### Band gap and electron affinity in single layers, calculated values

For 11 single layers, the table gives the band gap and electron affinity as calculated with LDA using GPAW. Structural relaxation preceded these calculations and used rVV10.

| crystal | band gap (eV) | electron affinity (eV) |
|---|---|---|
| InBiI2Br4 | 2.04 | 4.6 |
| Cr2SiGeSe6 | 0.78 | 5.1 |
| Ge3SnI8 | 1.89 | 3.9 |
| GeSe | 1.19 | 3.8 |
| SnSb2Te4 | 0.60 | 4.7 |
| BN | 4.52 | 1.6 |
| FeCl3 | 0.19 | 6.9 |
| Al2Ge2Se5 | 0.18 | 5.4 |
| TiGaCl6 | 0.24 | 5.4 |
| GeS | 1.63 | 3.6 |
| WMoTe4 | 1.01 | 4.1 |

In most cases, a crystal with a larger band gap has a smaller electron affinity. One exception is InBiI2Br4. It has a larger band gap than GeSe, 2.04 eV against 1.19 eV, but a larger electron affinity, 4.6 eV against 3.8 eV. The electron affinity ranges from 1.6 eV for BN to 6.9 eV for FeCl3.